**Exercise: elastic constant C44, melting point and Poisson's ratio for elemental crystals**

We look at 6 elemental crystals. The table gives their elastic constant C44, melting point and Poisson's ratio. The values were calculated in VASP with PBEsol. A machine-learned potential gave a first melting point, which was then corrected to PBEsol.

\begin{tabular}{lrrrr}
\hline
crystal & structure & C44 (GPa) & melting point (K) & Poisson's ratio \\
\hline
Re & hcp & 171 & 3150 & 0.2995 \\
Tc & hcp & 147 & 2488 & 0.2983 \\
Cu & fcc & 92 & 1414 & 0.3412 \\
Si & I4\_1/amd & 60 & 792 & 0.2972 \\
Sb & R-3m & 42 & 754 & 0.2357 \\
Zn & hcp & 35 & 674 & 0.3383 \\
\hline
\end{tabular}

Sort the crystals by melting point. They stand in the same order when sorted by elastic constant C44. There is no exception.